For each of 9 crystals of space group P312 that contain oxygen, the workflow calculated the transverse speed of sound and lattice parameter a with MACE-MPA-0, using MACE. The results are collected in the following table.

| crystal | transverse speed of sound (km/s) | a (Å) |
|---|---|---|
| CaNbAsO6 | 3.3 | 5.144 |
| CaZrMoO6 | 3.0 | 5.380 |
| SrNbAsO6 | 3.0 | 5.189 |
| CaBiAsO6 | 2.9 | 5.260 |
| BaNbAsO6 | 2.8 | 5.230 |
| PbSbAsO6 | 2.7 | 5.176 |
| SrBiSbO6 | 2.5 | 5.476 |
| NbPbAsO6 | 2.5 | 5.229 |
| TaPbAsO6 | 2.4 | 5.215 |

Looking at the transverse speed of sound column, CaNbAsO6 stands at the top with 3.3 km/s, whereas TaPbAsO6, at 2.4 km/s, has the lowest transverse speed of sound of the table. The lattice parameter a gives little indication of the transverse speed of sound here, since the two do not follow each other in any clear way.